Here are 7 films that contain silicon with their density of states near the Fermi level and work function. These values come from PBEsol calculations run in SIESTA. The crystal structures were relaxed beforehand with r2SCAN, not with the method used for these values.

| crystal | crystal structure | film | DOS within 0.2 eV of the Fermi level (states/eV per atom) | work function (eV) |
|---|---|---|---|---|
| Ti2NiPtSi2(100) | Pmn2_1 | 7.4 Å | 0.799 | 4.3 |
| CoNiSi2(010) | Pmn2_1 | 5.2 Å | 0.932 | 4.8 |
| Ti3MoSi2C6(100) | C2 | 14.5 Å | 0.329 | 3.7 |
| CoNi2Si6(100) | I4/mmm | 7.6 Å | 0.257 | 4.9 |
| TiNbSi2Ge2(100) | C2 | 6.4 Å | 0.552 | 4.1 |
| V2SiC(11-20) | R-3m | 4.3 Å | 0.551 | 3.8 |
| W2MoSi5Ge(010) | Cm | 6.8 Å | 0.711 | 4.3 |

Work function and density of states near the Fermi level don't seem to be connected in any obvious way here. If you take the 3 entries that contain nickel, their work function averages 4.7 eV. For the others the average is 4.0 eV. The largest work function in the table belongs to CoNi2Si6(100) (4.9 eV). The smallest belongs to Ti3MoSi2C6(100) (3.7 eV).